### Results for crystals of space group R-3m: minimum direct gaps

The following 11 crystals of space group R-3m are shown with minimum direct gaps. The calculations used LDA (VWN) and were run in FLEUR MaX-R8.1. Before these calculations, all crystal structures had been relaxed with PBEsol. The mean atomic mass was not calculated with the other values. It is taken from the formula.

```
crystal   minimum direct gap (eV)  mean atomic mass (u)
Ca2NCl                       2.19                 32.40
NaTaN2                       1.82                 57.99
MgZnSe2                      0.52                 61.91
Sc3GaN4                      1.46                 32.58
MgZnO2                       2.95                 30.42
Zr3Hf3N8                     0.73                 65.80
ScAlN2                       2.46                 24.99
Zr3Si3N8                     1.44                 33.57
Mg6ZnS7                      2.10                 31.12
KCu3O2                       1.54                 43.62
NaBiS2                       1.49                 74.02
```

The minimum direct gap ranges from 0.52 eV for MgZnSe2 to 2.95 eV for MgZnO2. A higher mean atomic mass goes with a smaller minimum direct gap in most cases here. NaTaN2 and Sc3GaN4 go against this. The mean atomic mass of NaTaN2 is higher, 57.99 u against 32.58 u. Yet its minimum direct gap is larger, 1.82 eV against 1.46 eV.